### Crystals of space group Pm that contain germanium: density, formation energy, lattice parameter c and density of states near the Fermi level

For 8 crystals of space group Pm that contain germanium, the density, formation energy, lattice parameter c and density of states near the Fermi level were calculated with PW91 in SIESTA and are given in the table.

| crystal | density (g/cm³) | formation energy (eV/atom) | c (Å) | DOS within 0.2 eV of the Fermi level (states/eV per atom) |
|---|---|---|---|---|
| NiPd3Si3Ge | 7.43 | -0.435 | 6.1905 | 0.30 |
| Ni2Ir2Si3Ge | 9.71 | -0.494 | 6.0755 | 0.32 |
| NiPt3Si3Ge | 10.92 | -0.525 | 6.0692 | 0.30 |
| Ni2Pd2SiGe3 | 7.99 | -0.342 | 6.0371 | 0.35 |
| Ni2Pt2Si3Ge | 9.60 | -0.503 | 5.9719 | 0.34 |
| Co3NiSi3Ge | 6.58 | -0.393 | 5.9439 | 0.46 |
| Co2Ni2Si3Ge | 6.52 | -0.416 | 5.8784 | 0.37 |
| Ni4Si3Ge | 6.39 | -0.412 | 5.7035 | 0.31 |

As a rule, a larger lattice parameter c goes with a higher density, though not in every case. An exception: NiPd3Si3Ge, with lattice parameter c 6.1905 Å, has a density of 7.43 g/cm³, while NiPt3Si3Ge, with lattice parameter c 6.0692 Å, has 10.92 g/cm³. So NiPd3Si3Ge has the larger lattice parameter c, but its density is lower. Of all entries, NiPd3Si3Ge has the largest lattice parameter c, at 6.1905 Å, and Ni4Si3Ge the smallest, at 5.7035 Å.